We calculated the volume per atom and density of 16 crystals that contain selenium with Stillinger-Weber, using LAMMPS 22 Jul 2025. The table collects the results. The mean atomic mass is read off the formula. It is not an output of the calculations.

| crystal | structure | mean atomic mass (u) | volume per atom (Å³) | density (g/cm³) |
|---|---|---|---|---|
| Zn4SeS3 | Pm | 55 | 20.672 | 4.38 |
| Zn3CdSe2S2 | Fmm2 | 66 | 22.564 | 4.88 |
| ZnCd3SeS3 | Imm2 | 72 | 24.241 | 4.95 |
| Zn2CdSe3 | Cm | 80 | 24.285 | 5.47 |
| Zn4TeSe3 | Amm2 | 78 | 24.325 | 5.34 |
| Zn5Te2Se2S | R3m | 77 | 24.583 | 5.22 |
| Zn4HgTe2Se2S | R3m | 91 | 25.250 | 5.97 |
| ZnCd2Se3 | I-4m2 | 88 | 25.935 | 5.62 |
| Zn3CdTe2Se2 | Pm | 90 | 26.764 | 5.60 |
| ZnCd5Se6 | R3 | 92 | 26.811 | 5.68 |
| CdHg2Se3 | P3m1 | 125 | 27.992 | 7.42 |
| ZnCdTeSe | Cm | 96 | 28.020 | 5.69 |
| ZnCd3Te2Se2 | Pm | 102 | 29.353 | 5.77 |
| Hg6Te3Se2S | P3m1 | 148 | 30.217 | 8.13 |
| Hg3Te2Se | Imm2 | 156 | 31.753 | 8.16 |
| Cd2Hg2Te3Se | Pm | 136 | 32.338 | 6.98 |

Crystals with a higher mean atomic mass mostly have a larger volume per atom too. Zn5Te2Se2S and Zn2CdSe3 are one counterexample. The mean atomic mass of Zn2CdSe3 (80 u) is higher than that of Zn5Te2Se2S (77 u), but the volume per atom of Zn2CdSe3 (24.285 Å³) is smaller than that of Zn5Te2Se2S (24.583 Å³). The volume per atom ranges from 20.672 Å³ for Zn4SeS3 up to 32.338 Å³ for Cd2Hg2Te3Se. If we group by whether the crystals contain zinc, the 12 that do average 25.234 Å³ in volume per atom, and the others 30.575 Å³.